Values of mean nearest-neighbour distance and formation energy for 16 crystals that contain tellurium are given below. They were computed with the unnamed plane-wave code using PBE+D3(BJ). Mean atomic masses are obtained from the formulas and are independent of the calculations.

| crystal | structure | mean atomic mass (u) | mean nearest-neighbour distance (Å) | formation energy (eV/atom) |
|---|---|---|---|---|
| HfSi2Te8C | P3m1 | 105.62 | 2.413 | 0.72 |
| As8Te9 | R-3m | 102.81 | 2.827 | 0.00 |
| Cu6Te5S | Pmm2 | 87.61 | 2.510 | −0.02 |
| NbSn3Te8 | P-6m2 | 122.49 | 2.973 | −0.10 |
| Bi4Te3 | R-3m | 174.10 | 3.101 | −0.17 |
| MoTe2 | P2_1/m | 117.05 | 2.729 | −0.24 |
| In4Te3 | R-3m | 120.30 | 3.067 | −0.25 |
| Ga3Tl3TeSe5 | Cm | 112.06 | 2.531 | −0.32 |
| TaTe2 | Pnma | 145.38 | 2.793 | −0.34 |
| In4Te2SeS | P3m1 | 103.19 | 2.722 | −0.37 |
| TaReTeS3 | P3m1 | 98.49 | 2.479 | −0.68 |
| ZrTe2 | Cmce | 115.47 | 2.888 | −0.86 |
| ZrTeSe | R3m | 99.27 | 2.766 | −0.99 |
| ZrHfTe2Se2 | C2/m | 113.81 | 2.733 | −1.08 |
| Zr2TeSe2S | P3m1 | 83.34 | 2.688 | −1.17 |
| Hf2TeS3 | P3m1 | 96.79 | 2.609 | −1.28 |

Mean nearest-neighbour distance ranges from 2.413 Å for HfSi2Te8C to 3.101 Å for Bi4Te3. Crystals with a larger mean nearest-neighbour distance tend to have a higher mean atomic mass. Zr2TeSe2S departs from the tendency relative to HfSi2Te8C: mean nearest-neighbour distance 2.688 Å against 2.413 Å, mean atomic mass 83.34 u against 105.62 u. Its mean atomic mass is thus lower although its mean nearest-neighbour distance is larger. With mean nearest-neighbour distance values of 2.793 Å and 2.766 Å, TaTe2 and ZrTeSe are close in mean nearest-neighbour distance. Their mean atomic mass differs clearly: 145.38 u against 99.27 u.